Computed values for crystals that contain oxygen: density and mean nearest-neighbour distance

The following data cover 14 crystals that contain oxygen. Their density and mean nearest-neighbour distance were calculated with PET-OMAD-S+D3(BJ), using UPET. The mean atomic mass is not a calculated result but follows from the formula.

```
crystal     structure  density (g/cm³)  mean atomic mass (u)  mean nearest-neighbour distance (Å)
Bi2S2O         P4/nmm            7.994                   100                                 2.48
SrLiHfBiO6      F-43m            7.087                    58                                 2.20
HfSn3O8          Pmmm            8.559                    55                                 2.18
HfO2             Pbca            9.182                    70                                 2.03
LiAg3O2          Ibam            7.701                    60                                 2.02
SrNiO3         P6_3mc            5.636                    39                                 2.01
YTaO4            P2/c            7.791                    56                                 1.97
Zr2HfTiO8       I-42m            6.997                    45                                 1.97
Li2BiAsO6          R3            6.146                    39                                 1.92
Li8HfO6           R-3            4.357                    22                                 1.89
HfTiO4          F-43m            3.025                    48                                 1.82
Si3GeO8           R-3            5.197                    24                                 1.80
Mg2SiO4        spinel            3.604                    20                                 1.78
ZnSO4            Pnma            3.997                    27                                 1.56
```

The density ranges from 3.025 g/cm³ for HfTiO4 to 9.182 g/cm³ for HfO2. On the whole, a larger mean nearest-neighbour distance goes with a higher density. One departure from the tendency involves Bi2S2O and HfO2. Although Bi2S2O has the larger mean nearest-neighbour distance of the two, at 2.48 Å against 2.03 Å, its density of 7.994 g/cm³ is lower than the 9.182 g/cm³ of HfO2. A nearly identical mean nearest-neighbour distance need not mean a similar density, as HfO2 (2.03 Å, 9.182 g/cm³) and SrNiO3 (2.01 Å, 5.636 g/cm³) show.